## Work function, mean nearest-neighbour distance and surface energy of films with (100) faces

Using the unnamed code with PBEsol, we computed the work function, mean nearest-neighbour distance and surface energy of 11 films with (100) faces. The table gives the values.

| crystal | crystal structure | film | work function (eV) | mean nearest-neighbour distance (Å) | surface energy (J/m²) |
|---|---|---|---|---|---|
| BaMgAgGe2(100) | I-4m2 | 9.0 Å | 3.40 | 2.7458 | 0.9 |
| CaMnBi2(100) | P4/nmm | 9.0 Å | 3.63 | 2.8374 | 0.6 |
| CaSb2(100) | Cmcm | 9.1 Å | 3.66 | 2.9928 | 0.8 |
| AlCoAg(100) | I4mm | 4.3 Å | 4.12 | 2.4422 | 2.0 |
| YNi2B2C(100) | I4/mmm | 7.0 Å | 4.18 | 1.8221 | 2.5 |
| NbW8(100) | I4/mmm | 14.3 Å | 4.43 | 2.6756 | 4.4 |
| Zr4P4C(100) | I4/mmm | 9.2 Å | 4.44 | 2.3929 | 0.9 |
| V2CoRhGe2(100) | Pmn2_1 | 7.4 Å | 4.68 | 2.3201 | 2.2 |
| Co4Pd3(100) | C2/m | 15.6 Å | 4.77 | 2.4622 | 2.3 |
| IrGeP(100) | Pmn2_1 | 10.1 Å | 4.82 | 2.3359 | 1.8 |
| NiSi(100) | Pnma | 12.7 Å | 4.87 | 2.2618 | 2.4 |

The mean nearest-neighbour distance and the work function mostly moved in opposite directions: where the mean nearest-neighbour distance was larger, the work function was usually smaller. Co4Pd3(100) and YNi2B2C(100) went against the tendency. The mean nearest-neighbour distance was larger for Co4Pd3(100) (2.4622 Å) than for YNi2B2C(100) (1.8221 Å), while the work function of Co4Pd3(100) (4.77 eV) was larger than that of YNi2B2C(100) (4.18 eV). The trend also failed for CaSb2(100) and BaMgAgGe2(100). Although CaSb2(100) had a larger mean nearest-neighbour distance than BaMgAgGe2(100) (2.9928 Å vs. 2.7458 Å), the work function of CaSb2(100) (3.66 eV) was larger than that of BaMgAgGe2(100) (3.40 eV). Of the crystals in the table, CaSb2(100) had the largest mean nearest-neighbour distance (2.9928 Å) and YNi2B2C(100) the smallest mean nearest-neighbour distance (1.8221 Å).